# Calculated defect formation energy, gap between filled and empty levels and outward shift of the neighbours for a set of sulfur vacancies

Gathered in the table are 10 sulfur vacancies, together with their defect formation energy, gap between filled and empty levels and outward shift of the neighbours as calculated with VASP using r2SCAN.

| crystal | crystal structure | defect | defect formation energy (eV) | gap between filled and empty levels (eV) | mean outward shift of neighbours (Å) |
|---|---|---|---|---|---|
| Mg3Zn5S8 | Pm | S vacancy (site 6 of 8), cell of 31 atoms | 4.299 | 1.96 | -0.164 |
| KCSN | Pbcm | S vacancy, cell of 31 atoms | 1.414 | 4.58 | -0.157 |
| Mg3CdTeS3 | P3m1 | S vacancy (next to 3 Cd and 1 Mg), cell of 31 atoms | 3.537 | 1.18 | -0.117 |
| PbSnS2 | Pmmm | S vacancy (next to 6 Pb), cell of 23 atoms | 2.388 | 0.00 | -0.087 |
| Cd8SeS7 | Cmmm | S vacancy (site 3 of 3), cell of 31 atoms | 2.644 | 0.18 | -0.082 |
| PbS | rock salt | S vacancy, cell of 31 atoms | 1.065 | 0.00 | -0.063 |
| Pb4Se3S | P4/mmm | S vacancy, cell of 31 atoms | 2.542 | 0.00 | -0.031 |
| NaCrS2 | R-3m | S vacancy, cell of 27 atoms | 3.737 | 0.24 | 0.034 |
| AlCuS2 | I-42d | S vacancy, cell of 31 atoms | 3.862 | 2.27 | 0.073 |
| Mg2Pb2Se3S | Cm | S vacancy (next to 3 Mg and 3 Pb), cell of 31 atoms | 2.929 | 0.66 | 0.089 |

Knowing the outward shift of the neighbours of a crystal in this set says little about its gap between filled and empty levels, since the two vary without any evident pattern. The S vacancy in Mg3Zn5S8 has the smallest outward shift of the neighbours in the table, -0.164 Å, whereas that of the S vacancy in Mg2Pb2Se3S, 0.089 Å, is the largest. The defects are neutral, and their energies refer to atoms exchanged with the pure elements.